A table of crystals that contain iodine with their mean nearest-neighbour distance, formation energy and maximum zone-centre phonon frequency without LO shift

The values in the table were not taken from experiment but calculated with MACE-MPA-0 in MACE: they gave the mean nearest-neighbour distance, formation energy and maximum zone-centre phonon frequency without LO shift of 10 crystals that contain iodine. Unlike the other columns, the mean atomic mass was not calculated but taken from the chemical formula.

| crystal | mean atomic mass (u) | mean nearest-neighbour distance (Å) | formation energy (eV/atom) | max. phonon at Γ, no LO shift (cm⁻¹) |
|---|---|---|---|---|
| Li6S2ICl (P4/mmm) | 27 | 2.518 | −1.325 | 576.6 |
| Na6IClO2 (P4/mmm) | 33 | 2.526 | −1.461 | 327.4 |
| KIO4 (F-43m) | 38 | 2.070 | −0.788 | 796.7 |
| In4PIO4 (C2/m) | 68 | 2.287 | −1.081 | 559.2 |
| LiAgIBr (R3m) | 80 | 2.858 | −0.920 | 189.1 |
| SrICl (half-Heusler) | 83 | 3.296 | −2.142 | 111.5 |
| CsNaI2 (P-3m1) | 102 | 3.492 | −1.498 | 130.7 |
| NaTlI2 (P4/mmm) | 120 | 3.598 | −1.003 | 116.9 |
| NaNdBiI (P4/mmm) | 126 | 3.241 | −1.020 | 135.2 |
| Cs2YAuI6 (P4/mmm) | 131 | 3.205 | −1.307 | 166.2 |

Crystals with a larger mean nearest-neighbour distance mostly had a lower maximum zone-centre phonon frequency without LO shift, though the tendency was not strict. Comparing Li6S2ICl with In4PIO4 gave a counterexample. The mean nearest-neighbour distance of Li6S2ICl, 2.518 Å, was larger than that of In4PIO4, 2.287 Å, whereas its maximum zone-centre phonon frequency without LO shift, 576.6 cm⁻¹, was higher than the 559.2 cm⁻¹ found for In4PIO4. We split the table into the 3 crystals that contain oxygen and the others. The mean maximum zone-centre phonon frequency without LO shift was 561.1 cm⁻¹ for the first group and 203.7 cm⁻¹ for the second. Reading down the column, we found the highest maximum zone-centre phonon frequency without LO shift for KIO4 (796.7 cm⁻¹) and the lowest maximum zone-centre phonon frequency without LO shift for SrICl (111.5 cm⁻¹).